# Calculated maximum atomic spin moment and density of states near the Fermi level of point defects in crystals that contain cobalt

For 8 point defects in crystals that contain cobalt, we calculated the maximum atomic spin moment and density of states near the Fermi level with PBE, using VASP 6.6.1, and gathered the results in the table.

```json
[
  {"crystal": "Co2NiRh", "crystal structure": "Pmm2", "defect": "25% Ru", "max. spin moment of an atom (μB)": 1.755, "DOS within 0.4 eV of the Fermi level (states/eV per atom)": 1.351},
  {"crystal": "CoRu2Sn", "crystal structure": "Heusler", "defect": "Mn-doped, cell of 32 atoms", "max. spin moment of an atom (μB)": 3.201, "DOS within 0.4 eV of the Fermi level (states/eV per atom)": 1.329},
  {"crystal": "Fe7Co6Ni", "crystal structure": "P2/m", "defect": "Co-on-Fe antisite (site 3 of 4), cell of 28 atoms", "max. spin moment of an atom (μB)": 2.794, "DOS within 0.4 eV of the Fermi level (states/eV per atom)": 0.842},
  {"crystal": "AlGaFeCo", "crystal structure": "P4mm", "defect": "Cd-doped, cell of 32 atoms", "max. spin moment of an atom (μB)": 0.756, "DOS within 0.4 eV of the Fermi level (states/eV per atom)": 0.810},
  {"crystal": "CoCu", "crystal structure": "P-3m1", "defect": "16.7% Ag", "max. spin moment of an atom (μB)": 1.712, "DOS within 0.4 eV of the Fermi level (states/eV per atom)": 0.790},
  {"crystal": "CrCo2Si", "crystal structure": "Heusler", "defect": "Ga-doped, cell of 32 atoms", "max. spin moment of an atom (μB)": 2.053, "DOS within 0.4 eV of the Fermi level (states/eV per atom)": 0.645},
  {"crystal": "Al2CoNi", "crystal structure": "Heusler", "defect": "Ag-doped, cell of 32 atoms", "max. spin moment of an atom (μB)": 0.563, "DOS within 0.4 eV of the Fermi level (states/eV per atom)": 0.547},
  {"crystal": "V3Co2NiSi3", "crystal structure": "P3m1", "defect": "Mn-doped, cell of 36 atoms", "max. spin moment of an atom (μB)": 0.314, "DOS within 0.4 eV of the Fermi level (states/eV per atom)": 0.506}
]
```

No crystal in the table exceeds the maximum atomic spin moment of Mn-doped CoRu2Sn, at 3.201 μB, and none falls below that of Mn-doped V3Co2NiSi3, at 0.314 μB. Look down the table and a trend appears: crystals whose maximum atomic spin moment is larger usually have a density of states near the Fermi level that is higher. The Co-on-Fe antisite in Fe7Co6Ni and Co2NiRh with 25% Ru go against this trend. The Co-on-Fe antisite in Fe7Co6Ni has the larger maximum atomic spin moment (2.794 μB against 1.755 μB), yet its density of states near the Fermi level is lower, at 0.842 states/eV per atom against 1.351 states/eV per atom.